## Volume per atom and band gap calculated for crystals of space group C2/m that contain sulfur

Listed below are 7 crystals of space group C2/m that contain sulfur together with their volume per atom and band gap. Each value comes from a calculation with r2SCAN in VASP 6.6.1.

```
crystal,volume per atom (Å³),band gap (eV)
RbAu3S2,28.1,1.679
KAu3S2,26.4,1.513
NaAu3S2,23.3,1.393
SrAg2SnS4,21.6,0.000
ZnCd5S6,19.9,0.906
Ti5TlS8,18.8,0.000
W5S8,17.3,0.000
```

The series NaAu3S2 1.393 eV, KAu3S2 1.513 eV, RbAu3S2 1.679 eV replaces one element by the next one down its group. The band gap increases at every step. In most cases, a larger volume per atom goes together with a larger band gap. Compare SrAg2SnS4 and ZnCd5S6: the volume per atom is larger for SrAg2SnS4 (21.6 Å³ as opposed to 19.9 Å³), yet the band gap of SrAg2SnS4 is smaller, at 0.000 eV against 0.906 eV. The mean band gap is 1.528 eV for the 3 crystals that contain gold, and 0.227 eV for all the others.